# Table of density and volume per atom for crystals that contain copper

Calculations with PBEsol, performed in VASP 6.6.1, provide the density and volume per atom of the 14 crystals that contain copper tabulated below. The column for mean atomic mass requires no calculation, since it is determined by the chemical formula.

```
crystal      structure  density (g/cm³)  mean atomic mass (u)  volume per atom (Å³)
Mg14MnCuO16     P4/mmm             3.95                  22.3                  9.40
ZnCuO2          P4/mmm             7.08                  40.2                  9.44
CaCuPbO4          I4mm             7.37                  53.5                 12.06
Zn4Cu2AuRh        Pmmm            10.71                  86.1                 13.35
AlNiCu            Pmmm             5.92                  49.7                 13.95
KCuO2             C2/m             3.80                  33.7                 14.72
Cr2CuS4       I4_1/amd             4.33                  42.3                 16.21
InNiCuSn         F-43m             8.65                  88.9                 17.08
CuAg5Bi2          Pmm2            11.01                 127.6                 19.25
KMnCuS2          I-4m2             3.73                  44.3                 19.75
Cu2AgCl3         I-4m2             4.60                  56.9                 20.54
InCuTeS             Cc             5.66                  84.5                 24.79
ZnCu2SnTe3S         P1             5.88                  90.8                 25.62
Cu2HgSnTe4        Ama2             6.74                 119.6                 29.48
```

The largest volume per atom in the table belongs to Cu2HgSnTe4 (29.48 Å³), whereas the smallest volume per atom is found for Mg14MnCuO16 (9.40 Å³). Ordering the crystals by volume per atom shows that the mean atomic mass mostly follows. Those with a larger volume per atom usually have a higher mean atomic mass. Against this tendency, KMnCuS2 has a larger volume per atom than Zn4Cu2AuRh (19.75 Å³ and 13.35 Å³) but a lower mean atomic mass (44.3 u and 86.1 u). KCuO2 and CaCuPbO4 also depart from the tendency. The volume per atom of KCuO2 is larger (14.72 Å³ compared with 12.06 Å³), but its mean atomic mass is lower, at 33.7 u against 53.5 u for CaCuPbO4. Separating out the 3 crystals that contain tellurium gives a mean volume per atom of 26.63 Å³ for this subset and 15.07 Å³ for the others.